A table of minimum direct gaps for crystals that contain tantalum

The table gives calculated minimum direct gaps for 14 crystals that contain tantalum. The calculations were done in VASP at the HSE06 level. The structures we used were relaxed beforehand with a different method, r2SCAN. Only the mean atomic mass is not a calculated result here. It follows from the formula alone.

```json
[
  {"crystal": "La2ScTaO7", "structure": "Cmmm", "mean atomic mass (u)": 55.97, "minimum direct gap (eV)": 4.2},
  {"crystal": "Ta4Ag2O11", "structure": "R-3c", "mean atomic mass (u)": 65.62, "minimum direct gap (eV)": 4.2},
  {"crystal": "TaSbO5", "structure": "P2/m", "mean atomic mass (u)": 54.67, "minimum direct gap (eV)": 3.2},
  {"crystal": "TaTlPt", "structure": "half-Heusler", "mean atomic mass (u)": 193.47, "minimum direct gap (eV)": 1.4},
  {"crystal": "TaFeSb", "structure": "half-Heusler", "mean atomic mass (u)": 119.52, "minimum direct gap (eV)": 2.4},
  {"crystal": "LaTaO4", "structure": "Cmc2_1", "mean atomic mass (u)": 63.98, "minimum direct gap (eV)": 5.0},
  {"crystal": "ScTaO4", "structure": "I-4m2", "mean atomic mass (u)": 48.32, "minimum direct gap (eV)": 4.5},
  {"crystal": "KTaO3", "structure": "cubic perovskite", "mean atomic mass (u)": 53.61, "minimum direct gap (eV)": 4.1},
  {"crystal": "Ta2O5", "structure": "Pmmn", "mean atomic mass (u)": 63.13, "minimum direct gap (eV)": 4.5},
  {"crystal": "TaAlPt", "structure": "half-Heusler", "mean atomic mass (u)": 134.34, "minimum direct gap (eV)": 1.2},
  {"crystal": "CsTaO3", "structure": "cubic perovskite", "mean atomic mass (u)": 72.37, "minimum direct gap (eV)": 3.0},
  {"crystal": "TaGaPt", "structure": "half-Heusler", "mean atomic mass (u)": 148.58, "minimum direct gap (eV)": 1.6},
  {"crystal": "TaInPt", "structure": "half-Heusler", "mean atomic mass (u)": 163.62, "minimum direct gap (eV)": 1.5},
  {"crystal": "LiTa2AgO6", "structure": "R3", "mean atomic mass (u)": 57.27, "minimum direct gap (eV)": 3.9}
]
```

Most of the time, the crystals whose minimum direct gap is larger are the ones whose mean atomic mass is lower. This does not hold for LaTaO4 and KTaO3, though: the minimum direct gap of LaTaO4 is larger (5.0 eV compared with 4.1 eV), yet its mean atomic mass is higher than that of KTaO3 (63.98 u compared with 53.61 u). In TaAlPt 1.2 eV, TaGaPt 1.6 eV, TaInPt 1.5 eV, TaTlPt 1.4 eV, only one element is replaced, each time by the one below it in the same group, yet the minimum direct gap shows no steady trend.